Project table of point defects in crystals that contain nickel with maximum atomic spin moment and density of states near the Fermi level

What follows are 8 point defects in crystals that contain nickel with their maximum atomic spin moment and density of states near the Fermi level. Every value comes from our own PBEsol calculations in VASP 6.6.1.

<table>
<tr><th>crystal</th><th>crystal structure</th><th>defect</th><th>max. spin moment of an atom (μB)</th><th>DOS within 0.4 eV of the Fermi level (states/eV per atom)</th></tr>
<tr><td>MnNi4Pd2Pt</td><td>P4mm</td><td>Ag-doped, cell of 32 atoms</td><td>3.4</td><td>1.308</td></tr>
<tr><td>LaNi5</td><td>P6/mmm</td><td>25% K</td><td>0.4</td><td>1.165</td></tr>
<tr><td>Fe3Ni4</td><td>R-3m</td><td>16.7% Ga</td><td>2.4</td><td>1.056</td></tr>
<tr><td>Fe2Co3Ni3</td><td>P4mm</td><td>16.7% Pt</td><td>2.7</td><td>0.902</td></tr>
<tr><td>Al3CoNiRh</td><td>Immm</td><td>Rh-on-Co antisite (site 2 of 2), cell of 24 atoms</td><td>0.3</td><td>0.516</td></tr>
<tr><td>NiAg2O2</td><td>R-3m</td><td>7.14% N</td><td>0.3</td><td>0.480</td></tr>
<tr><td>CdNi2O4</td><td>I4_1/a</td><td>Ga-doped, cell of 28 atoms</td><td>0.9</td><td>0.451</td></tr>
<tr><td>CoNiSi2</td><td>Pmm2</td><td>Ni-on-Co antisite, cell of 32 atoms</td><td>0.3</td><td>0.358</td></tr>
</table>

If you sort by density of states near the Fermi level, you will see the maximum atomic spin moment climb along with it for most of the crystals, though not for every one. For LaNi5 with 25% K and Fe2Co3Ni3 with 16.7% Pt the rule breaks down. The density of states near the Fermi level is 1.165 states/eV per atom for LaNi5 with 25% K and 0.902 states/eV per atom for Fe2Co3Ni3 with 16.7% Pt, while the maximum atomic spin moment is 0.4 μB for LaNi5 with 25% K and 2.7 μB for Fe2Co3Ni3 with 16.7% Pt, so the maximum atomic spin moment of LaNi5 with 25% K is smaller.